This table holds the electron affinity, ionisation energy and surface energy for 6 films with (010) faces. None of it is measured: the numbers were computed with PBEsol, using the unnamed plane-wave code.

| crystal | crystal structure | film | electron affinity (eV) | ionisation energy (eV) | surface energy (J/m²) |
|---|---|---|---|---|---|
| Sc2GaInN4(010) | P2_1/m | 4.7 Å | 4.165 | 4.25 | 2.3 |
| ZnCdTe2(010) | Cm | 4.4 Å | 3.202 | 5.36 | 0.2 |
| CaF2(010) | Pnma | 3.6 Å | 1.567 | 9.23 | 0.3 |
| RbCuBr3(010) | Pbcn | 6.1 Å | 4.838 | 4.91 | 0.1 |
| KClO3(010) | P2_1/m | 8.4 Å | 1.565 | 6.60 | 0.2 |
| HfO2(010) | Pnma | 9.9 Å | 3.585 | 7.27 | 1.4 |

- Where the electron affinity is larger, the ionisation energy is usually lower.
- Take CaF2(010) (electron affinity 1.567 eV, ionisation energy 9.23 eV) and KClO3(010) (electron affinity 1.565 eV, ionisation energy 6.60 eV). The first has the larger electron affinity, but its ionisation energy is higher, which goes against the trend.
- The highest ionisation energy belongs to CaF2(010), with 9.23 eV, and the lowest ionisation energy to Sc2GaInN4(010), with 4.25 eV.